The table holds band gaps for 16 crystals of space group P-42_1m. The values come from LAK calculations run in VASP 6.6.1. The geometries come from a prior relaxation with r2SCAN. The formula alone determines the mean atomic mass given in the table.

```json
[
  {"crystal": "TaWO4", "band gap (eV)": 0.0, "mean atomic mass (u)": 71},
  {"crystal": "NbWO4", "band gap (eV)": 0.0, "mean atomic mass (u)": 57},
  {"crystal": "Au3Se2", "band gap (eV)": 0.0, "mean atomic mass (u)": 150},
  {"crystal": "Ag3Se2", "band gap (eV)": 0.0, "mean atomic mass (u)": 96},
  {"crystal": "AlAgTe2", "band gap (eV)": 0.0, "mean atomic mass (u)": 98},
  {"crystal": "AgInTe2", "band gap (eV)": 0.0, "mean atomic mass (u)": 119},
  {"crystal": "NbVO4", "band gap (eV)": 0.5, "mean atomic mass (u)": 35},
  {"crystal": "VSnO4", "band gap (eV)": 1.0, "mean atomic mass (u)": 39},
  {"crystal": "YAgTe2", "band gap (eV)": 1.2, "mean atomic mass (u)": 113},
  {"crystal": "Sr2MgPb2O7", "band gap (eV)": 1.9, "mean atomic mass (u)": 60},
  {"crystal": "Sr2MgSn2O7", "band gap (eV)": 3.0, "mean atomic mass (u)": 46},
  {"crystal": "SnSiO4", "band gap (eV)": 3.2, "mean atomic mass (u)": 35},
  {"crystal": "Ba2CdGe2O7", "band gap (eV)": 3.5, "mean atomic mass (u)": 54},
  {"crystal": "Ba2ZnGe2O7", "band gap (eV)": 3.7, "mean atomic mass (u)": 50},
  {"crystal": "Sr2MgGe2O7", "band gap (eV)": 4.4, "mean atomic mass (u)": 38},
  {"crystal": "Sr2MgSi2O7", "band gap (eV)": 5.3, "mean atomic mass (u)": 31}
]
```

- Down the group, band gap falls at each step: Sr2MgSi2O7 5.3 eV, Sr2MgGe2O7 4.4 eV, Sr2MgSn2O7 3.0 eV, Sr2MgPb2O7 1.9 eV.
- The tendency is clear but not strict: a higher mean atomic mass usually means a smaller band gap.
- Compare Ba2CdGe2O7 with NbVO4: mean atomic mass 54 u against 35 u, band gap 3.5 eV against 0.5 eV. The mean atomic mass of Ba2CdGe2O7 is higher, yet its band gap is larger.
- For the 3 crystals that contain germanium, the mean band gap is 3.9 eV, against 1.2 eV for the others.